# Table of distance to the site's neighbours, change in volume per atom and substitution energy for cadmium-doped crystals

For 11 cadmium-doped crystals, the table gives the distance to the site's neighbours, change in volume per atom and substitution energy as calculated in the unnamed code at the PBEsol level.

| crystal | crystal structure | defect | mean distance to neighbours (Å) | change in volume (%) | substitution energy (eV) |
|---|---|---|---|---|---|
| ThIr | Cmcm | Cd-doped, cell of 24 atoms | 3.10 | 1.855 | 1.88 |
| AlGa | Pm | Cd-doped, cell of 32 atoms | 2.94 | 1.314 | 0.41 |
| AlCu | C2/m | Cd-doped, cell of 30 atoms | 2.78 | 1.203 | 0.54 |
| ZnCu2GeTe4 | I-4 | Cd-doped, cell of 32 atoms | 2.76 | 1.347 | 0.19 |
| GaIn3AsP3 | Cm | Cd-doped, cell of 32 atoms | 2.53 | -0.282 | 0.84 |
| MnAlFe2 | Immm | Cd-doped, +0.75% biaxial strain in the (100) plane, cell of 32 atoms | 2.52 | 0.932 | 3.11 |
| Cu2AgPS4 | I-42m | Cd-doped, cell of 32 atoms | 2.50 | 3.365 | 1.01 |
| HfO2 | P2_1/c | Cd-doped, cell of 24 atoms | 2.28 | 2.089 | 11.06 |
| ZnO | rock salt | Cd-doped, cell of 32 atoms | 2.25 | 2.208 | 1.03 |
| AlAgO2 | Pna2_1 | Cd-doped, cell of 32 atoms | 2.15 | 2.727 | 6.65 |
| Si3N4 | P6_3/m | Cd-doped, cell of 42 atoms | 2.07 | 3.453 | 8.33 |

Cd-doped ThIr has the largest distance to the site's neighbours in the table, 3.10 Å, and Cd-doped Si3N4 has the smallest distance to the site's neighbours, 2.07 Å. There is a tendency for the substitution energy to be lower when the distance to the site's neighbours is larger. Cd-doped ThIr and Cd-doped ZnCu2GeTe4 run counter to this tendency. The distance to the site's neighbours of Cd-doped ThIr (3.10 Å) exceeds that of Cd-doped ZnCu2GeTe4 (2.76 Å), whereas the substitution energy of Cd-doped ThIr (1.88 eV) is higher than that of Cd-doped ZnCu2GeTe4 (0.19 eV). Defect energies are given for neutral defects, with atoms exchanged with the pure elements.